The density of states near the Fermi level, volume per atom and density of 15 crystals of space group P4/mmm were calculated with HISS. The program was the unnamed code. The results are in the table. Unlike the other values, the mean atomic mass follows directly from the formula.

| crystal | DOS within 0.2 eV of the Fermi level (states/eV per atom) | volume per atom (Å³) | mean atomic mass (u) | density (g/cm³) |
|---|---|---|---|---|
| Pt4SiGe | 0.2 | 15.742 | 147 | 15.489 |
| NiAuSn4 | 0.3 | 22.287 | 122 | 9.071 |
| TiAlPt2 | 0.3 | 14.521 | 116 | 13.294 |
| Gd4BiSbO4 | 0.1 | 20.581 | 102 | 8.260 |
| Ti5Ir3 | 0.2 | 14.924 | 102 | 11.349 |
| Gd4BiSbC4 | 0.2 | 20.590 | 101 | 8.128 |
| Y3Zn2Au | 0.5 | 23.062 | 99 | 7.134 |
| Y3Zn2Ag | 0.6 | 23.454 | 84 | 5.963 |
| Ru4SiGe | 0.8 | 14.624 | 84 | 9.557 |
| Y3Zn2Cu | 0.6 | 22.556 | 77 | 5.657 |
| Ti3Zn2W | 0.5 | 15.641 | 76 | 8.108 |
| Ti3Cu2W | 0.8 | 15.016 | 76 | 8.377 |
| Ti5Ru3 | 0.5 | 14.725 | 68 | 7.648 |
| Ti5Cu3 | 0.5 | 14.982 | 54 | 5.957 |
| Ti5Ni3 | 0.5 | 14.120 | 52 | 6.107 |

Sort the crystals by mean atomic mass. The density then mostly grows as well. So a higher mean atomic mass tends to mean a higher density. The trend has exceptions. One is Y3Zn2Au. Its mean atomic mass is 99 u, above the 76 u of Ti3Cu2W. But its density, 7.134 g/cm³, is lower than the 8.377 g/cm³ of Ti3Cu2W. The volume per atom of Y3Zn2Au is 23.062 Å³, and that of Ti3Cu2W is 15.016 Å³. Density is mean atomic mass over volume per atom. The larger volume more than makes up for the heavier atoms, so Y3Zn2Au is the less dense of the two.